In the table that follows, 12 point defects in crystals that contain tantalum are listed together with their distance to the site's neighbours, density of states near the Fermi level, change in volume per atom and substitution energy, as calculated with HSE06 in the unnamed plane-wave code.

```
crystal     crystal structure                      defect  mean distance to neighbours (Å)  DOS within 0.4 eV of the Fermi level (states/eV per atom)  change in volume (%)  substitution energy (eV)
Ba2NaTa3O9              P-3m1   S-doped, cell of 30 atoms                           2.3870                                                       0.18                   3.0                      3.60
TaV2              cubic Laves  Mn-doped, cell of 24 atoms                           2.4164                                                       0.88                  -0.8                      0.53
Sr6TaO8                 Fm-3m  Ca-doped, cell of 30 atoms                           2.4733                                                       0.19                  -1.3                     -0.15
TaCo3              Cu3Au type   W-doped, cell of 32 atoms                           2.5039                                                       0.43                  -0.5                      1.29
Ta                        bcc  Cr-doped, cell of 32 atoms                           2.7285                                                       0.99                  -1.1                      1.19
TaPd3                  I4/mmm  Ag-doped, cell of 36 atoms                           2.7990                                                       0.28                   0.4                      1.44
Ta15W                   Pm-3m   V-doped, cell of 32 atoms                           2.8279                                                       1.05                  -0.8                      0.42
TiTaAl2                P4/mmm  Zn-doped, cell of 32 atoms                           2.8505                                                       0.44                  -0.1                      0.56
TaGe2                  P6_222  Sb-doped, cell of 27 atoms                           2.8546                                                       0.26                   1.7                      0.94
TaAl3                  I4/mmm  Pb-doped, cell of 36 atoms                           2.8958                                                       0.14                   1.9                      2.76
Ta3Au                   Pm-3n  Ag-doped, cell of 32 atoms                           2.9071                                                       0.89                   0.1                      1.32
Ta2Si                  I4/mcm  Mo-doped, cell of 24 atoms                           3.0025                                                       0.44                  -0.7                      0.58
```

In general, a higher substitution energy is accompanied by a larger change in volume per atom, although the relation is not strict. Comparison of Cr-doped Ta with Zn-doped TiTaAl2 shows a departure from this pattern. The substitution energy of Cr-doped Ta is higher (1.19 eV compared with 0.56 eV), whereas its change in volume per atom is smaller (-1.1 % compared with -0.1 %). Only neutral defects are considered, and the atoms added or removed are exchanged with the pure elements.